# Minimum direct gaps of crystals that contain tin

Table 1 gives calculated values of minimum direct gaps for 18 crystals that contain tin. The calculations used PBEsol and were run in PySCF 2.15.1. The crystal structures were relaxed beforehand with r2SCAN. The mean atomic mass requires no calculation beyond the formula of each crystal.

```
crystal       structure  minimum direct gap (eV)  mean atomic mass (u)
Si7Sn             I-42m                      0.5                    39
HfSi2SnO8          Cmmm                      2.7                    40
BaTi2SnO6          Amm2                      2.0                    45
K2SnCl6           Fm-3m                      2.3                    46
SnO2             rutile                      0.8                    50
K2SnPbF6         P4/mmm                      2.0                    52
Sr2HfSnO6         Fm-3m                      3.9                    57
HfSnO4            P-4m2                      2.0                    60
Cs2SnCl6          Fm-3m                      2.6                    66
Ge5SnTeSe5         P3m1                      0.5                    84
Cs2Sn2Br3Cl3       Pmm2                      0.8                    85
Cs2SnBr6          Fm-3m                      1.3                    96
Ge2Sn2Te3Se          Cm                      0.4                   106
Ge3SnTe4           C2/m                      0.3                   106
CsSnI2Br         P4/mmm                      0.2                   117
SnTe           P6_3/mmc                      0.2                   123
CsSnI3           P4/mbm                      0.2                   126
SnPb5TeSe5         P3m1                      0.2                   140
```

Crystals that contain hafnium number 3 in this table. Their mean minimum direct gap is 2.9 eV, compared with 1.0 eV for the others. In most cases, a larger minimum direct gap goes with a lower mean atomic mass. Cs2SnCl6 runs against this tendency when compared with Si7Sn. Its minimum direct gap is larger, with 2.6 eV as opposed to 0.5 eV. Its mean atomic mass, however, is higher, with 66 u as opposed to 39 u. A further exception is Sr2HfSnO6, which has a larger minimum direct gap than BaTi2SnO6 (3.9 eV against 2.0 eV). Its mean atomic mass, however, is higher, at 57 u against 45 u.